**Table of electron affinity, band gap and ionisation energy for films with (001) faces**

Table 1 lists the electron affinity, band gap and ionisation energy of 15 films with (001) faces. I calculated all values with HSE06 in VASP. Before these calculations, I had relaxed all structures with PBEsol.

| crystal | crystal structure | film | electron affinity (eV) | band gap (eV) | ionisation energy (eV) |
|---|---|---|---|---|---|
| ZrGeO4(001) | I4_1/a | 10.5 Å | 3.04 | 5.69 | 8.73 |
| HfO2(001) | P2_1/c | 7.8 Å | 2.45 | 5.85 | 8.30 |
| RbK2Br3(001) | – | 10 Å, K at the surface | 1.49 | 5.40 | 6.88 |
| LaTaO4(001) | P2_1/c | 7.6 Å | 1.13 | 5.57 | 6.71 |
| MnWO4(001) | P2/c | 10.0 Å | 4.03 | 2.66 | 6.69 |
| SnF2(001) | P4_12_12 | 8.2 Å | 1.77 | 4.64 | 6.41 |
| TaCuS3(001) | Pnma | 11.7 Å | 4.96 | 1.21 | 6.17 |
| Si(001) | diamond | 8.2 Å, H-capped | 3.41 | 2.18 | 5.59 |
| Mg2PbSe3(001) | – | 9 Å, Mg at the surface | 4.56 | 0.91 | 5.47 |
| ZrSO(001) | P2_13 | 11.4 Å | 2.39 | 2.95 | 5.34 |
| PbSe(001) | rock salt | 15.4 Å | 3.62 | 1.07 | 4.69 |
| PbS(001) | rock salt | 8.9 Å | 3.26 | 1.43 | 4.69 |
| SiSn(001) | Pmma | 18.1 Å, H-capped | 3.84 | 0.62 | 4.46 |
| Sc2InN3(001) | – | 10 Å, Sc at the surface | 2.57 | 1.63 | 4.19 |
| Ba2PbSe3(001) | – | 9 Å, Ba at the surface | 2.24 | 1.84 | 4.08 |

Crystals with a larger band gap tend to have a smaller electron affinity, although the trend is not strict. I find a departure from this tendency in ZrGeO4(001) and Ba2PbSe3(001). The band gap is 5.69 eV for ZrGeO4(001) and 1.84 eV for Ba2PbSe3(001), so it is larger for ZrGeO4(001), yet the electron affinity of ZrGeO4(001), 3.04 eV, is larger than the 2.24 eV of Ba2PbSe3(001). A further exception is found for MnWO4(001) and PbS(001): MnWO4(001) has the larger band gap (2.66 eV against 1.43 eV), yet its electron affinity of 4.03 eV is larger than the 3.26 eV of PbS(001). In this set, the electron affinity is largest for TaCuS3(001) and smallest for LaTaO4(001), at 4.96 eV and 1.13 eV respectively.